**Crystals that contain iodine: volume per atom, band gap and density**

Below are volume per atom, band gap and density of 7 crystals that contain iodine. The values come from PBE+D3 calculations run in SIESTA.

```
crystal,structure,volume per atom (Å³),band gap (eV),density (g/cm³)
LiAuIBr,P3m1,27.17,0.88,6.3
CuI,zinc blende,28.21,1.56,5.6
CdI2,P6_3mc,36.20,2.25,5.6
Sb4Se3SI4,Pm,32.11,1.22,5.4
SbSI,Pnma,30.51,1.50,5.1
NaLi3I4,Pm-3m,28.25,4.23,4.1
Na3LiI4,Pm-3m,31.41,3.98,3.9
```

A higher density generally goes with a smaller band gap, though not in every case. The tendency does not hold for CdI2 and SbSI. Despite a higher density (5.6 g/cm³ against 5.1 g/cm³), CdI2 has a larger band gap, 2.25 eV against 1.50 eV. LiAuIBr has the highest density, 6.3 g/cm³. Na3LiI4 has the lowest, 3.9 g/cm³.